**The calculated band gap on the k-point mesh and maximum atomic spin moment of a set of crystals of space group P-1 that contain oxygen**

Using r2SCAN in VASP 6.6.1, we calculated the band gap on the k-point mesh and maximum atomic spin moment of 9 crystals of space group P-1 that contain oxygen, and the results are collected in the table below. The structures used here come from an earlier relaxation with PBE+U, a different method from the one used for the values. Gaps under 0.1 eV are given as zero.

```json
[
  {"crystal": "Li3Ni4SnO8", "gap on the k-point mesh (eV)": 0.16, "max. spin moment of an atom (μB)": 1.6},
  {"crystal": "Na4VTeO6", "gap on the k-point mesh (eV)": 0.42, "max. spin moment of an atom (μB)": 2.4},
  {"crystal": "K4Co3O5", "gap on the k-point mesh (eV)": 0.73, "max. spin moment of an atom (μB)": 2.5},
  {"crystal": "Li3Mn2Ni2O8", "gap on the k-point mesh (eV)": 0.00, "max. spin moment of an atom (μB)": 2.9},
  {"crystal": "Na2VMn2O7", "gap on the k-point mesh (eV)": 0.69, "max. spin moment of an atom (μB)": 3.0},
  {"crystal": "CrCoBi2O6", "gap on the k-point mesh (eV)": 0.30, "max. spin moment of an atom (μB)": 3.0},
  {"crystal": "Cs3VMn2O6", "gap on the k-point mesh (eV)": 0.85, "max. spin moment of an atom (μB)": 3.6},
  {"crystal": "K3MnSi2O7", "gap on the k-point mesh (eV)": 1.00, "max. spin moment of an atom (μB)": 3.8},
  {"crystal": "Mn2NiO2F5", "gap on the k-point mesh (eV)": 0.99, "max. spin moment of an atom (μB)": 3.8}
]
```

If the table is split in two, the 5 crystals that contain manganese average 3.4 μB in maximum atomic spin moment, while the remaining ones average 2.4 μB. Where the maximum atomic spin moment is larger, the band gap on the k-point mesh is usually larger as well. One pair that breaks the pattern is CrCoBi2O6 and K4Co3O5. Although CrCoBi2O6 has a larger maximum atomic spin moment (3.0 μB, compared with 2.5 μB for K4Co3O5), its band gap on the k-point mesh is smaller (0.30 eV, compared with 0.73 eV). Li3Mn2Ni2O8 and Na4VTeO6 break the pattern too: Li3Mn2Ni2O8 has the larger maximum atomic spin moment (2.9 μB against 2.4 μB), yet its band gap on the k-point mesh, at 0.00 eV, is smaller than that of Na4VTeO6 (0.42 eV).